# Crystals of space group R3: band gap and mean nearest-neighbour distance

The table lists the band gap and mean nearest-neighbour distance of 18 crystals of space group R3. All values were calculated with LDA in VASP.

| crystal | band gap (eV) | mean nearest-neighbour distance (Å) |
|---|---|---|
| Ni4Si3Ge | 0.000 | 2.35 |
| Fe3RuPb4 | 0.000 | 2.60 |
| Co3PtSi4 | 0.000 | 2.33 |
| Ir3RuSi3Ge | 0.000 | 2.49 |
| Mn3FeSi4 | 0.000 | 2.24 |
| Fe4Si3Pb | 0.000 | 2.32 |
| Al4NiPt3 | 0.000 | 2.49 |
| Al2GaInSe6 | 0.233 | 2.52 |
| Si11Sn | 0.254 | 2.36 |
| KNaTaNbO6 | 2.182 | 2.07 |
| LuGaIn2O6 | 2.316 | 2.04 |
| Li2TaVO6 | 2.366 | 1.85 |
| Al3BiO6 | 2.660 | 1.91 |
| LaScAlInO6 | 2.895 | 1.99 |
| MgSnBi2O6 | 3.004 | 2.09 |
| Sc2TiZnO6 | 3.162 | 1.95 |
| LaSc2AlO6 | 4.160 | 2.00 |
| Li7TaO6 | 4.457 | 1.89 |

Crystals with a larger mean nearest-neighbour distance tend to have a smaller band gap. The trend is not strict. An example against the trend is LaSc2AlO6. Its mean nearest-neighbour distance of 2.00 Å exceeds the 1.85 Å of Li2TaVO6. Its band gap of 4.160 eV is nonetheless larger than that of Li2TaVO6, which is 2.366 eV.

The mean nearest-neighbour distance of Fe3RuPb4 is the largest in this set, at 2.60 Å. At the other end, Li2TaVO6 has a mean nearest-neighbour distance of 1.85 Å. Compare Al3BiO6 and Li7TaO6. Their mean nearest-neighbour distances are 1.91 Å and 1.89 Å, nearly equal. Their band gaps are 2.660 eV and 4.457 eV, clearly different.

With LDA, calculated band gaps tend to come out smaller than measured band gaps.